Calculated with rev-vdW-DF2 in CP2K 2026.2, the volume per atom, Debye temperature and Poisson's ratio of 6 crystals of two elements are set out below.

```json
[
  {"crystal": "SiC3", "structure": "P-4m2", "volume per atom (Å³)": 8.1, "elastic Debye temperature (K)": 1461.37, "Poisson's ratio": 0.1358},
  {"crystal": "GeC3", "structure": "P-4m2", "volume per atom (Å³)": 8.7, "elastic Debye temperature (K)": 1052.62, "Poisson's ratio": 0.1489},
  {"crystal": "RuSb2", "structure": "Pnnm", "volume per atom (Å³)": 22.4, "elastic Debye temperature (K)": 347.31, "Poisson's ratio": 0.2236},
  {"crystal": "SnC3", "structure": "P-4m2", "volume per atom (Å³)": 10.5, "elastic Debye temperature (K)": 616.11, "Poisson's ratio": 0.2762},
  {"crystal": "CdTe", "structure": "zinc blende", "volume per atom (Å³)": 36.2, "elastic Debye temperature (K)": 149.59, "Poisson's ratio": 0.3534},
  {"crystal": "GaIr3", "structure": "Cu3Au type", "volume per atom (Å³)": 14.4, "elastic Debye temperature (K)": 297.66, "Poisson's ratio": 0.3611}
]
```

Of the crystals listed, SiC3 has the highest Debye temperature (1461.37 K) and CdTe the lowest Debye temperature (149.59 K). There is a general tendency for a larger volume per atom to be accompanied by a lower Debye temperature.

One departure from the tendency involves RuSb2 and GaIr3. Although RuSb2 has the larger volume per atom of the two, at 22.4 Å³ against 14.4 Å³, its Debye temperature of 347.31 K is higher than the 297.66 K of GaIr3. The 3 crystals that contain carbon have a mean Debye temperature of 1043.37 K, against 264.85 K for the rest. The Debye temperature drops with every step down the group, as the series SiC3 1461.37 K, GeC3 1052.62 K, SnC3 616.11 K shows.